For each of 13 arsenic-doped crystals that contain selenium, the table gives the distance to the site's neighbours, substitution energy and change in volume per atom, computed with PBE using the unnamed code.

```
crystal         crystal structure                                                              defect  mean distance to neighbours (Å)  substitution energy (eV)  change in volume (%)
ZnCd3SeS3                    Pmm2                                          As-doped, cell of 32 atoms                            2.562                     2.246                 0.792
ZnCdSeS                      Pmm2                                          As-doped, cell of 32 atoms                            2.519                     2.162                 0.777
AlAgSeS                       R3m  As-doped, +3% biaxial strain in the (0001) plane, cell of 28 atoms                            2.553                     0.743                 0.159
Cd2SeS                         Pm                                          As-doped, cell of 32 atoms                            2.629                     2.028                -0.109
CdSe                     wurtzite                                          As-doped, cell of 36 atoms                            2.616                     2.049                -0.114
Zn3Cd8HgSe10S2                 P1                                          As-doped, cell of 24 atoms                            2.540                     1.734                -0.250
Mg2Zn3SnSe3S3                P31m                                          As-doped, cell of 36 atoms                            2.529                     1.335                -0.560
CdHgTeSe                      R3m                                          As-doped, cell of 28 atoms                            2.615                     1.418                -0.574
PbSe                    rock salt                                          As-doped, cell of 32 atoms                            3.037                     1.671                -0.751
Pb4TeSeS2                     R3m                                          As-doped, cell of 32 atoms                            3.015                     1.611                -0.846
Cd5Te4Se                      R3m                                          As-doped, cell of 40 atoms                            2.631                     1.453                -1.158
Sn4TeSe2S5                     Cm                                          As-doped, cell of 24 atoms                            2.760                     1.341                -1.258
Sb4Te4SeS                      P1                                          As-doped, cell of 30 atoms                            2.778                     0.626                -3.446
```

The distance to the site's neighbours and the change in volume per atom pull in opposite directions for most of these crystals, a larger distance to the site's neighbours generally coming with a smaller change in volume per atom. One pair that breaks the pattern is As-doped ZnCd3SeS3 and As-doped Mg2Zn3SnSe3S3. Although As-doped ZnCd3SeS3 has a larger distance to the site's neighbours (2.562 Å, compared with 2.529 Å for As-doped Mg2Zn3SnSe3S3), its change in volume per atom is larger (0.792 %, compared with -0.560 %). No crystal in the table has a distance to the site's neighbours above that of As-doped PbSe, which comes to 3.037 Å, and none falls below that of As-doped ZnCdSeS, at 2.519 Å. Although As-doped Sn4TeSe2S5 and As-doped Sb4Te4SeS barely differ in distance to the site's neighbours (2.760 Å and 2.778 Å), their change in volume per atom is clearly different (-1.258 % and -3.446 %). The defects are taken to be neutral, and the energies count atoms as exchanged with the elements in their pure form.